## Computed density of states near the Fermi level, density and formation energy of crystals of space group Amm2

For 8 crystals of space group Amm2, the following table gives the density of states near the Fermi level, density and formation energy. These values come from calculations with PBE, carried out in CP2K 2026.2.

```
crystal    DOS within 0.2 eV of the Fermi level (states/eV per atom)  density (g/cm³)  formation energy (eV/atom)
Y2Zr3Al3                                                       0.838              4.9                      -0.123
ZrTiNiSi3                                                      0.756              5.1                      -0.535
TaNbSe5                                                        0.624              5.5                      -0.387
ZrTiVSi3                                                       0.479              4.9                      -0.568
HfTaSi4                                                        0.449              8.3                      -0.422
ZrWSi2Ge2                                                      0.360              8.2                      -0.163
CaTaNb2O6                                                      0.320              6.5                      -2.282
IrWO5                                                          0.241              8.2                      -1.468
```

The table suggests that the density runs against the density of states near the Fermi level, so that a higher density of states near the Fermi level generally goes along with a lower density. A counterexample is provided by HfTaSi4, whose density of states near the Fermi level of 0.449 states/eV per atom is higher than the 0.320 states/eV per atom of CaTaNb2O6, while its density (8.3 g/cm³) is nevertheless higher than the 6.5 g/cm³ of CaTaNb2O6. Averaged over the 4 crystals that contain zirconium, the density comes to 5.8 g/cm³. The remaining crystals give a mean of 7.1 g/cm³.